Computed maximum gap near the Fermi level and maximum atomic spin moment across point defects in crystals that contain magnesium

The table below lists the maximum gap near the Fermi level and maximum atomic spin moment of 6 point defects in crystals that contain magnesium, all calculated with PBE in FLEUR MaX-R8.1. Before these calculations, the crystal structures had been relaxed with PBEsol.

| crystal | crystal structure | defect | max. gap near the Fermi level (eV) | max. spin moment of an atom (μB) |
|---|---|---|---|---|
| Mg2ZnO3 | Immm | Zn vacancy, +1.5% biaxial strain in the (001) plane, cell of 29 atoms | 3.2 | 0.16 |
| Mg3ZnF8 | C2/m | 16.7% Na | 6.1 | 0.22 |
| Mg5CdO6 | C2/m | Mg vacancy (site 2 of 3), cell of 23 atoms | 3.1 | 0.23 |
| MgZn2O3 | P-3m1 | Zn vacancy, +3% biaxial strain in the (0001) plane, cell of 23 atoms | 1.9 | 0.23 |
| Mg2TiO4 | spinel | 12.5% Cl | 2.9 | 0.40 |
| MgZnAl4O8 | F-43m | 12.5% N | 3.4 | 0.49 |

If you compare maximum gap near the Fermi level with maximum atomic spin moment row by row, no consistent trend shows up. The largest maximum atomic spin moment in this set belongs to MgZnAl4O8 with 12.5% N (0.49 μB). The smallest belongs to the Zn vacancy in Mg2ZnO3 (0.16 μB).